6 films with (10-10) faces that contain phosphorus. Columns: minimum direct gap, electron affinity and surface energy. Values calculated with PBE, run in VASP 6.6.1.

<table>
<tr><th>crystal</th><th>crystal structure</th><th>film</th><th>minimum direct gap (eV)</th><th>electron affinity (eV)</th><th>surface energy (J/m²)</th></tr>
<tr><td>Al6As5P(10-10)</td><td>P31m</td><td>12.0 Å</td><td>1.7</td><td>3.8</td><td>0.65</td></tr>
<tr><td>GaP(10-10)</td><td>wurtzite</td><td>6.7 Å</td><td>1.6</td><td>3.8</td><td>0.62</td></tr>
<tr><td>GaIn5P6(10-10)</td><td>P31m</td><td>6.2 Å</td><td>1.4</td><td>4.2</td><td>0.58</td></tr>
<tr><td>InP(10-10)</td><td>wurtzite</td><td>14.5 Å</td><td>0.9</td><td>4.3</td><td>0.51</td></tr>
<tr><td>Ga6Sb3AsP2(10-10)</td><td>P31m</td><td>12.5 Å</td><td>0.6</td><td>4.1</td><td>0.34</td></tr>
<tr><td>In6Sb3AsP2(10-10)</td><td>P31m</td><td>13.4 Å</td><td>0.5</td><td>4.2</td><td>0.30</td></tr>
</table>

The order of the crystals is the same whether sorted by surface energy or by minimum direct gap.